**Calculated values of formation energy, density, Young's modulus and mean nearest-neighbour distance for crystals of space group R3m that contain arsenic**

This table collects calculated values of formation energy, density, Young's modulus and mean nearest-neighbour distance for 18 crystals of space group R3m that contain arsenic. The calculations used PET-OMAD-S+D3(BJ) as implemented in UPET 0.3.1.

```
crystal      formation energy (eV/atom)  density (g/cm³)  Young's modulus (GPa)  mean nearest-neighbour distance (Å)
Al5AsP4                          −0.477              2.7                 105.63                                2.355
Al7Sb2As5                        −0.239              4.0                  82.75                                2.468
Al2Ga3As2P3                      −0.371              4.1                 104.09                                2.362
Al4Ga3As6N                       −0.269              4.6                  64.55                                2.317
Al3InSb3As                       −0.070              4.8                  68.46                                2.557
Al2GaIn2As5                      −0.223              5.0                  77.72                                2.476
AlB3SbAs3                         0.213              5.1                 161.55                                2.166
Ga5As4P                          −0.283              5.2                  99.41                                2.395
InAs3Se3S3                       −0.262              5.5                  68.19                                2.578
AlB3Sb3As                         0.366              5.5                 128.79                                2.224
AlIn3Sb3As                       −0.030              5.5                  57.29                                2.604
AlIn4Sb3As2                      −0.025              5.6                  57.12                                2.662
Ga7Sb2As5                        −0.188              5.6                  86.46                                2.456
In7Sb2As5                        −0.070              5.8                  59.72                                2.640
ScAsTe2Se                        −0.725              6.2                  88.19                                2.740
As2Te2S                          −0.060              6.3                  57.71                                2.701
AsPTe2Se                         −0.009              6.4                  66.48                                2.710
As2Te2Se                         −0.046              6.7                  62.22                                2.752
```

Where the mean nearest-neighbour distance is larger, the Young's modulus is usually lower. ScAsTe2Se and Al4Ga3As6N form an exception. The mean nearest-neighbour distance of ScAsTe2Se (2.740 Å) is larger than that of Al4Ga3As6N (2.317 Å). Even so, the Young's modulus of ScAsTe2Se (88.19 GPa) is higher than that of Al4Ga3As6N (64.55 GPa). A further exception appears when AsPTe2Se is compared with AlIn3Sb3As. Here AsPTe2Se shows the larger mean nearest-neighbour distance (2.710 Å against 2.604 Å). Yet its Young's modulus of 66.48 GPa is higher than the 57.29 GPa found for AlIn3Sb3As.